**Computed band gaps for crystals that contain oxygen**

For 9 crystals that contain oxygen, the band gaps given in the table were obtained from r2SCAN calculations performed with GPAW. The mean atomic mass given in the table follows from the composition alone and does not depend on the calculations.

\begin{tabular}{lrrr}
\hline
crystal & structure & mean atomic mass (u) & band gap (eV) \\
\hline
TaWO4 & Pmmm & 71 & 0.000 \\
LaCoO3 & cubic perovskite & 49 & 0.000 \\
ScTlCu2O4 & P-6m2 & 55 & 0.000 \\
W2TeO9 & P4/mmm & 53 & 0.636 \\
TiSi2GeO8 & Pm & 25 & 1.801 \\
Sr3Ti2SnO9 & P4/mmm & 41 & 2.306 \\
ZrHf2Pb3O9 & Amm2 & 81 & 3.084 \\
Y2Hf2O7 & C2/m & 59 & 4.934 \\
ZrHfO4 & P2\_12\_12 & 56 & 4.979 \\
\hline
\end{tabular}

While the mean atomic mass hardly differs between ScTlCu2O4 (55 u) and ZrHfO4 (56 u), the band gap does, being 0.000 eV for the former and 4.979 eV for the latter. The band gap does not follow the mean atomic mass in any evident way across this set. A mean band gap of 4.332 eV is found for the 3 crystals that contain hafnium, against 0.790 eV for the remaining crystals.